The table lists the densities of states near the Fermi level of 9 crystals that contain carbon, as calculated with PBEsol in Quantum ESPRESSO 7.5. The geometries used here come from a relaxation carried out beforehand with r2SCAN. The mean atomic mass is not a result of the calculations, but follows directly from the formula.

```
crystal      structure  DOS within 0.2 eV of the Fermi level (states/eV per atom)  mean atomic mass (u)
Si2C              Imm2                                                      0.133                 22.73
HfTiNb2C2N2       P3m1                                                      0.236                 58.03
TiNbAlC          P-3m1                                                      0.308                 44.94
Ti2Ta2NbC5        Imm2                                                      0.329                 61.06
Nb3WMo2C3         P3m1                                                      0.375                 76.72
Hf2MoCN2         P-3m1                                                      0.379                 82.16
TiNb3Mo2C3        P3m1                                                      0.534                 61.61
TaWC2             Pmm2                                                      0.617                 97.20
VWC2              Pmm2                                                      0.737                 64.70
```

The table shows a tendency for the mean atomic mass to be higher in crystals whose density of states near the Fermi level is higher. An exception is found in TiNb3Mo2C3 and Nb3WMo2C3: although the density of states near the Fermi level of TiNb3Mo2C3 is higher (0.534 states/eV per atom against 0.375 states/eV per atom), its mean atomic mass is lower than that of Nb3WMo2C3 (61.61 u against 76.72 u). The tendency is also not followed by VWC2 relative to Hf2MoCN2. At 0.737 states/eV per atom, the density of states near the Fermi level of VWC2 is higher than that of Hf2MoCN2 (0.379 states/eV per atom), whereas the mean atomic mass of VWC2, at 64.70 u, is lower than that of Hf2MoCN2, at 82.16 u. Separating the 3 crystals that contain tungsten from the rest gives a mean density of states near the Fermi level of 0.576 states/eV per atom for the former and 0.320 states/eV per atom for the latter.